### Crystals of space group I-4 and their calculated volume per atom and elastic constant C33

In the table below are the volume per atom and elastic constant C33 of 9 crystals of space group I-4. These values were not taken from elsewhere but calculated by us with MACE-MPA-0 in MACE. Not all of the crystals considered here are necessarily accessible in practice, as calculations of this kind cannot show that, and some exist only on paper.

| crystal | volume per atom (Å³) | C33 (GPa) |
|---|---|---|
| TiSiO4 | 19.298 | 48.2 |
| ZnCdSn2Sb4 | 34.061 | 54.8 |
| BeAg2SnSe4 | 25.040 | 58.9 |
| Al4AsP3O16 | 16.587 | 59.2 |
| Ga5Sb4As | 28.537 | 69.9 |
| Cd4SiGeO8 | 14.718 | 110.7 |
| Mg4SiSnO8 | 12.923 | 144.4 |
| LaScTaNbO8 | 12.943 | 164.7 |
| ZrHfGeSnO8 | 11.275 | 288.0 |

Among these crystals, ZnCdSn2Sb4 has the largest volume per atom, at 34.061 Å³, while ZrHfGeSnO8 has the smallest, at 11.275 Å³. Looking across the table, the elastic constant C33 and the volume per atom mostly move in opposite directions, so that a higher elastic constant C33 usually comes with a smaller volume per atom. Against this trend, Ga5Sb4As combines a higher elastic constant C33 than TiSiO4 (69.9 GPa versus 48.2 GPa) with a volume per atom that is larger (28.537 Å³ versus 19.298 Å³). The mean volume per atom of the 6 crystals that contain oxygen is 14.624 Å³. The crystals that remain have a mean volume per atom of 29.213 Å³.